**Outward shift of the neighbours, defect formation energy and maximum shift of a host atom of point defects in crystals that contain rhodium**

In this example we look at 10 point defects in crystals that contain rhodium. For each of them the table gives the outward shift of the neighbours, defect formation energy and maximum shift of a host atom, all calculated with SevenNet-0 using SevenNet.

| crystal | crystal structure | defect | mean outward shift of neighbours (Å) | defect formation energy (eV) | max. shift of a host atom (Å) |
|---|---|---|---|---|---|
| SrRh2 | cubic Laves | Sr vacancy, cell of 23 atoms | -0.1 | 2.70 | 0.531 |
| Al4CuRh | I422 | Rh vacancy, cell of 23 atoms | -0.1 | 2.83 | 0.220 |
| Ga2Rh5As | Pbam | Rh vacancy (next to 2 As, 4 Ga and 8 Rh), cell of 31 atoms | 0.0 | 0.86 | 0.212 |
| RhIrO4 | Cmmm | O vacancy (next to 2 Ir and 1 Rh), cell of 23 atoms | 0.1 | 2.66 | 0.177 |
| CuRhO2 | R-3m | Cu vacancy, +3% biaxial strain in the (0001) plane, cell of 27 atoms | 0.1 | 0.42 | 0.123 |
| ThGaRh | P-62m | Ga-on-Rh antisite (next to 3 Ga and 6 Th), cell of 27 atoms | 0.0 | 0.91 | 0.087 |
| MgZnRh4O8 | F-43m | Mg-on-Rh antisite, cell of 28 atoms | 0.0 | -4.62 | 0.071 |
| RhRu3 | P-6m2 | Ru-on-Rh antisite, cell of 36 atoms | 0.0 | -0.20 | 0.065 |
| RhRu | R-3m | Rh-on-Ru antisite, cell of 32 atoms | 0.0 | 0.12 | 0.021 |
| CuRh2Se4 | spinel | Rh-on-Cu antisite, cell of 28 atoms | 0.0 | 0.19 | 0.016 |

There is a clear trend between the maximum shift of a host atom and the defect formation energy. On the whole, the crystals with a larger maximum shift of a host atom also show a higher defect formation energy. An exception can be found in the Mg-on-Rh antisite in MgZnRh4O8 and the Rh-on-Cu antisite in CuRh2Se4. With 0.071 Å, the Mg-on-Rh antisite in MgZnRh4O8 has a larger maximum shift of a host atom than the Rh-on-Cu antisite in CuRh2Se4 with 0.016 Å, yet its defect formation energy (-4.62 eV) is lower than the defect formation energy of the Rh-on-Cu antisite in CuRh2Se4 (0.19 eV).

We treat every defect as neutral, and the energies assume that atoms are exchanged with the pure elements.